**Formation energy, band gap and density of crystals of space group C2/m that contain oxygen**

The formation energy, band gap and density in this table came from optB88-vdW calculations run in SIESTA 5.4.2, one for each of the 7 crystals of space group C2/m that contain oxygen.

| crystal | formation energy (eV/atom) | band gap (eV) | density (g/cm³) |
|---|---|---|---|
| ZrO2 | -3.7799 | 4.280 | 4.519 |
| ZrTi3O8 | -3.5019 | 1.887 | 4.480 |
| TiSiSn2O8 | -2.3364 | 1.625 | 5.547 |
| TiO2 | -3.4973 | 2.737 | 3.651 |
| HfO2 | -3.8672 | 4.813 | 7.926 |
| TiRu3O8 | -1.8979 | 0.000 | 6.196 |
| Ta2CdO6 | -2.9040 | 3.688 | 7.816 |

When we lined up band gap against formation energy, the crystals with a larger band gap mostly had a lower formation energy, though not in every case. Take Ta2CdO6 and ZrTi3O8. Ta2CdO6 had a larger band gap (3.688 eV vs. 1.887 eV) but a higher formation energy (-2.9040 eV/atom vs. -3.5019 eV/atom), which went against the trend. Going down the group in the series TiO2 2.737 eV, ZrO2 4.280 eV, HfO2 4.813 eV, the band gap rose at every step.